This table summarizes maximum atomic spin moment and density of states near the Fermi level of 12 crystals that contain nickel, as computed at the WC level with FLEUR. Before the present calculations, each structure was relaxed with PBEsol. Mean atomic masses follow directly from the chemical formulae and were not computed.

```
crystal	max. spin moment of an atom (μB)	DOS within 0.2 eV of the Fermi level (states/eV per atom)	mean atomic mass (u)
FeNiB (Fmmm)	1.54	0.86	41.8
Fe2Ni (Cmme)	2.33	1.07	56.8
MnNi3 (Cu3Au type)	2.96	1.15	57.8
MnFeCo3Ni3 (R-3m)	2.70	1.20	58.0
CoNi3 (R-3m)	1.68	1.21	58.8
Al4Co2NiIr (Pmm2)	0.42	0.50	59.6
Ni5Cu3 (R-3m)	0.36	1.20	60.5
NiCu (C2)	0.24	1.11	61.1
NiCu (P3m1)	0.44	1.14	61.1
Zr2FeNi3 (R-3m)	0.99	1.10	69.1
CeNiAs (P6_3/mmc)	0.00	2.02	91.2
Ni3Au (Cu3Au type)	0.54	1.66	93.3
```

Across the set, maximum atomic spin moment spans 0.00 μB (CeNiAs) to 2.96 μB (MnNi3). A higher mean atomic mass mostly goes with a smaller maximum atomic spin moment, though not in every case. Compared with NiCu (C2), Ni3Au has a higher mean atomic mass (93.3 u versus 61.1 u) and yet a larger maximum atomic spin moment (0.54 μB versus 0.24 μB). Despite similar mean atomic masses, 57.8 u for MnNi3 and 58.8 u for CoNi3, their maximum atomic spin moments differ clearly: 2.96 μB against 1.68 μB. A mean maximum atomic spin moment of 0.35 μB is found for the 3 crystals that contain copper. The remaining crystals average 1.46 μB.